## Results for point defects in crystals that contain sulfur: distance to the site's neighbours, maximum gap near the Fermi level, substitution energy and maximum atomic spin moment

For this report I calculated the distance to the site's neighbours, maximum gap near the Fermi level, substitution energy and maximum atomic spin moment of 9 point defects in crystals that contain sulfur with rVV10, using the unnamed code, and the results are collected in the table.

| crystal | crystal structure | defect | mean distance to neighbours (Å) | max. gap near the Fermi level (eV) | substitution energy (eV) | max. spin moment of an atom (μB) |
|---|---|---|---|---|---|---|
| SiS2 | P2_1/c | In-doped, cell of 36 atoms | 2.50 | 2.7 | 1.9 | 0.126 |
| As2S3 | P2_1/c | Cd-doped, cell of 40 atoms | 2.59 | 1.1 | 0.7 | 0.259 |
| Sb2S3 | Pnma | W-doped, cell of 40 atoms | 2.46 | 0.7 | 1.5 | 1.416 |
| MoS2 | R3m | I-doped, cell of 48 atoms | 2.82 | 0.7 | 2.1 | 0.186 |
| HfS2 | CdI2 type | Mn-doped, cell of 27 atoms | 2.42 | 0.6 | 3.5 | 2.879 |
| ZrS2 | CdI2 type | Ge-doped, cell of 27 atoms | 2.87 | 0.5 | 4.1 | 0.627 |
| GaS | R-3m | Ge-doped, cell of 28 atoms | 2.51 | 0.5 | 1.8 | 0.120 |
| PdGeS3 | C2/m | Bi-doped, cell of 30 atoms | 2.66 | 0.4 | 1.4 | 0.226 |
| SnS2 | P6_3mc | Au-doped, cell of 54 atoms | 2.56 | 0.2 | 2.0 | 0.247 |

The maximum atomic spin moment ranges from 0.120 μB for Ge-doped GaS to 2.879 μB for Mn-doped HfS2. I also checked whether the distance to the site's neighbours depends on the maximum atomic spin moment, but the values in the table show no clear link. For the defects, which are neutral, the energies are calculated with the pure elements as the source and sink of atoms.